**Calculated elastic constant C33, elastic constant C13 and lattice parameter a of crystals of space group P-4m2**

The table lists 10 crystals of space group P-4m2 with their elastic constant C33, elastic constant C13 and lattice parameter a. All values were calculated with EAM in LAMMPS. Not every crystal here is known to exist. Some are only hypothetical, and the calculations cannot tell which can be made.

| crystal | C33 (GPa) | C13 (GPa) | a (Å) |
|---|---|---|---|
| Fe2Co3Pt3 | 229.5 | 185 | 3.684 |
| Co3Pt3Mo2 | 226.5 | 194 | 3.814 |
| Fe4Ni7Pt5 | 225.6 | 176 | 3.627 |
| Fe2Co3Pd3 | 215.8 | 158 | 3.715 |
| Fe2Co3Au3 | 199.0 | 148 | 3.764 |
| FeCo2Ni4Pd | 196.6 | 143 | 3.609 |
| FeCo3Ni3Pd | 193.4 | 143 | 3.612 |
| Fe2Co3Ni3 | 193.0 | 143 | 3.549 |
| AlFeCu3Pd3 | 159.3 | 127 | 3.810 |
| Mg3Au8Pd | 156.3 | 105 | 5.383 |

Here the lattice parameter a and the elastic constant C33 seem unrelated. Neither tracks the other in a clear way. Consider the series Fe2Co3Ni3 3.549 Å, Fe2Co3Pd3 3.715 Å, Fe2Co3Pt3 3.684 Å. One element moves down its group, but the lattice parameter a does not follow a single direction. A similar lattice parameter a does not mean a similar elastic constant C33. Co3Pt3Mo2 has 3.814 Å and AlFeCu3Pd3 has 3.810 Å, but their elastic constants C33 are 226.5 GPa and 159.3 GPa. Of the crystals in the table, 7 contain cobalt. They average 3.678 Å in lattice parameter a. The remaining crystals average 4.273 Å.